For 9 crystals that contain aluminium, we calculated the band gaps with WC, using FLEUR MaX-R8.1, and gathered the results in the table. The structures themselves were not relaxed in these calculations. That step had been done earlier with HSE06. The average atomic mass comes from the chemical formula rather than from the calculations.

```
crystal,structure,band gap (eV),mean atomic mass (u)
ZnAl2Te4,P-42m,1.5,89.96
CaAl2Te4,P-42m,1.1,86.35
AlCuSe2,P6_3/mmc,0.9,62.12
Al2AgAuS4,I-4,1.2,60.88
AlBiO3,R-3c,2.5,56.79
ScAlIn2N4,Cmmm,1.0,44.70
LuYAl2O6,P4/mmm,2.9,41.38
ScAlO3,R-3c,4.0,23.99
Al2O3,R-3c,6.2,20.39
```

No crystal in the table exceeds the band gap of Al2O3, at 6.2 eV, and none falls below that of AlCuSe2, at 0.9 eV. Here band gap and mean atomic mass pull in opposite directions. Where the band gap is larger, the mean atomic mass is usually lower. Compare ZnAl2Te4 with ScAlIn2N4. ZnAl2Te4 has a larger band gap, 1.5 eV against 1.0 eV, and still its mean atomic mass, at 89.96 u, is higher than that of ScAlIn2N4, at 44.70 u. On average, the band gap is 3.9 eV for the 4 crystals that contain oxygen and 1.1 eV for the others.